Below are 6 crystals that contain barium with their elastic constant C13, Debye temperature, elastic constant C44 and elastic constant C12. Each value was computed in Quantum ESPRESSO 7.5 at the LDA level.

| crystal | C13 (GPa) | elastic Debye temperature (K) | C44 (GPa) | C12 (GPa) |
|---|---|---|---|---|
| Ba2AsCl (R-3m) | 24.6 | 201.87 | 24.24 | 21 |
| BaO2 (I4/mmm) | 39.0 | 360.16 | 31.41 | 86 |
| BaTiO3 (R3m) | 58.0 | 488.20 | 55.91 | 94 |
| BaScO2F (P4/mmm) | 64.2 | 534.97 | 67.28 | 93 |
| BaGaO2F (P4/mmm) | 88.3 | 511.99 | 88.66 | 138 |
| BaZrO3 (I4/mcm) | 102.8 | 502.49 | 63.22 | 105 |

- The Debye temperature is highest for BaScO2F and lowest for Ba2AsCl. The two values are 534.97 K and 201.87 K.
- In most cases, where the elastic constant C44 is higher, the Debye temperature is higher.
- The trend fails for BaGaO2F against BaScO2F. Elastic constant C44: 88.66 GPa and 67.28 GPa. Debye temperature: 511.99 K and 534.97 K. The Debye temperature of BaGaO2F is lower despite the higher elastic constant C44.